Debye temperature, lattice parameter a, Poisson's ratio and longitudinal speed of sound across a set of crystals of space group Imm2 that contain nitrogen

Listed below are Debye temperature, lattice parameter a, Poisson's ratio and longitudinal speed of sound of 9 crystals of space group Imm2 that contain nitrogen. Every value was calculated with SevenNet-0 using SevenNet 0.13.0.

```json
[
  {"crystal": "TaNb5N6", "elastic Debye temperature (K)": 609.9, "a (Å)": 2.9668, "Poisson's ratio": 0.30, "longitudinal speed of sound (km/s)": 7.589},
  {"crystal": "HfTi2CN2", "elastic Debye temperature (K)": 615.4, "a (Å)": 3.1149, "Poisson's ratio": 0.28, "longitudinal speed of sound (km/s)": 7.371},
  {"crystal": "ZrNbCrN3", "elastic Debye temperature (K)": 458.0, "a (Å)": 3.1128, "Poisson's ratio": 0.39, "longitudinal speed of sound (km/s)": 7.211},
  {"crystal": "Ti2Mo2CN", "elastic Debye temperature (K)": 537.5, "a (Å)": 4.2356, "Poisson's ratio": 0.30, "longitudinal speed of sound (km/s)": 7.014},
  {"crystal": "Hf2Ti2NbC2N3", "elastic Debye temperature (K)": 561.7, "a (Å)": 3.1514, "Poisson's ratio": 0.30, "longitudinal speed of sound (km/s)": 7.000},
  {"crystal": "TaNb3N4", "elastic Debye temperature (K)": 467.7, "a (Å)": 3.0299, "Poisson's ratio": 0.36, "longitudinal speed of sound (km/s)": 6.631},
  {"crystal": "TaMoN2", "elastic Debye temperature (K)": 454.1, "a (Å)": 2.9415, "Poisson's ratio": 0.35, "longitudinal speed of sound (km/s)": 6.258},
  {"crystal": "HfTiRuN3", "elastic Debye temperature (K)": 364.4, "a (Å)": 3.1133, "Poisson's ratio": 0.39, "longitudinal speed of sound (km/s)": 5.700},
  {"crystal": "As3N5", "elastic Debye temperature (K)": 468.0, "a (Å)": 2.8950, "Poisson's ratio": 0.19, "longitudinal speed of sound (km/s)": 5.275}
]
```

The Debye temperature and the Poisson's ratio tend to move in opposite directions: a crystal whose Debye temperature is higher usually has a lower Poisson's ratio. Compare TaNb5N6 with As3N5: TaNb5N6 has the higher Debye temperature, 609.9 K against 468.0 K, and still its Poisson's ratio (0.30) is higher than that of As3N5 (0.19). A clear contrast appears between TaNb3N4 and As3N5: nearly equal in Debye temperature (467.7 K, 468.0 K), they differ in Poisson's ratio (0.36, 0.19).